Fermi velocity, mean nearest-neighbour distance and density of crystals that contain tungsten

The table lists the Fermi velocity, mean nearest-neighbour distance and density of 6 crystals that contain tungsten, calculated with PBE in the unnamed code. The column of mean atomic mass is derived from the formula alone.

```
crystal         mean Fermi velocity (×10⁵ m/s)  mean atomic mass (u)  mean nearest-neighbour distance (Å)  density (g/cm³)
ReW3 (P2/m)                              5.969                184.43                                2.732           19.322
RuW (P4/mmm)                             5.859                142.45                                2.752           15.783
CoNiW2 (Pmmm)                            3.636                121.33                                2.646           15.179
W2SiC (P4/mmm)                           5.076                101.94                                2.357           12.812
WMo (Imma)                               7.105                139.90                                2.746           14.559
TaAlWC (R3m)                             3.814                100.95                                2.317           11.765
```

In most cases, the crystal with the higher mean atomic mass also has the higher Fermi velocity. Counterexample: ReW3 and WMo. Mean atomic mass: 184.43 u and 139.90 u. Fermi velocity: 5.969 ×10⁵ m/s and 7.105 ×10⁵ m/s. So ReW3 has the higher mean atomic mass and yet the lower Fermi velocity. Fermi velocity: maximum 7.105 ×10⁵ m/s (WMo), minimum 3.636 ×10⁵ m/s (CoNiW2).